Below are the surface energy, mean nearest-neighbour distance and band gap of 12 films with (010) faces that contain oxygen, each calculated with PBE using Quantum ESPRESSO 7.5.

| crystal | crystal structure | film | surface energy (J/m²) | mean nearest-neighbour distance (Å) | band gap (eV) |
|---|---|---|---|---|---|
| VWO4(010) | Cmmm | 3.4 Å | 0.79 | 1.94 | 0.000 |
| TiIrO4(010) | Cmmm | 13.1 Å | 0.79 | 1.95 | 0.000 |
| Ag3O4(010) | P2_1/c | 13.9 Å | 0.90 | 2.04 | 0.000 |
| TaWO4(010) | Cmmm | 10.7 Å | 1.38 | 1.99 | 0.000 |
| MgZnO2(010) | C2/m | 7.6 Å | 1.72 | 2.06 | 0.806 |
| Sr2HfO4(010) | Pbam | 5.2 Å | 1.12 | 2.16 | 2.403 |
| TaNbO5(010) | Cm | 5.8 Å | 0.61 | 1.87 | 2.514 |
| HfTiO4(010) | P2_1/c | 9.5 Å | 0.83 | 1.90 | 2.977 |
| SiCO4(010) | Cc | 11.7 Å | 0.51 | 1.39 | 3.062 |
| TiO2(010) | Pnma | 7.5 Å | 0.35 | 1.82 | 3.264 |
| TaGaO4(010) | Pmc2_1 | 5.0 Å | 0.28 | 1.96 | 3.380 |
| Li2TaNbO6(010) | Amm2 | 6.6 Å | 0.11 | 1.88 | 3.921 |

As a rule, the surface energy is higher where the mean nearest-neighbour distance is larger, with some exceptions. Compare TaGaO4(010) with TaNbO5(010): TaGaO4(010) has the larger mean nearest-neighbour distance (1.96 Å versus 1.87 Å), but a surface energy (0.28 J/m²) that is lower than that of TaNbO5(010) (0.61 J/m²). I note that TaWO4(010) and TaGaO4(010) are close in mean nearest-neighbour distance, 1.99 Å versus 1.96 Å, yet far apart in surface energy, 1.38 J/m² versus 0.28 J/m².